## Formation energy and density calculated for crystals of space group Cm that contain sulfur

The table contains 17 crystals of space group Cm that contain sulfur together with their formation energy and density, which were calculated with PET-OMAD-S in UPET 0.3.1.

```
crystal,formation energy (eV/atom),density (g/cm³)
Mg2TeS,-1.0829,3.154
Mg4TeSe2S,-1.1529,3.217
AlGaS3,-0.8453,3.413
Mg4Zn2Te3S3,-0.8856,3.745
Mg4Cd2Te3Se2S,-0.8273,4.208
Zn4SeS3,-0.7800,4.535
Zn3CdSeS3,-0.7210,4.714
Ge2SnS3,-0.3317,4.715
Zn3Cd3SeS5,-0.6866,4.772
Cd5SeS4,-0.6172,5.034
Cd4SeS3,-0.6126,5.072
Zn4Te3S,-0.4700,5.466
Cd8Te6SeS,-0.4167,5.734
Bi2Sb2Te3S3,-0.2140,6.573
MgHg3Se2S2,-0.4520,6.699
CdHg2S3,-0.3343,6.719
Hg4Te2SeS,-0.0466,7.310
```

Of all the crystals in the table, Hg4Te2SeS had the highest density (7.310 g/cm³), and Mg2TeS had the lowest density (3.154 g/cm³). I found that a higher formation energy usually went together with a higher density.

Ge2SnS3 and Zn4Te3S went against this. With -0.3317 eV/atom, Ge2SnS3 had a higher formation energy than Zn4Te3S, which had -0.4700 eV/atom. Even so, the density of Ge2SnS3, 4.715 g/cm³, was lower than that of Zn4Te3S, 5.466 g/cm³. The mean density was 6.909 g/cm³ for the 3 crystals that contain mercury and 4.597 g/cm³ for the remaining ones. With a formation energy of -0.3317 eV/atom, Ge2SnS3 was almost level with CdHg2S3, which had -0.3343 eV/atom. The density of the two, however, was 4.715 g/cm³ and 6.719 g/cm³, a clear difference.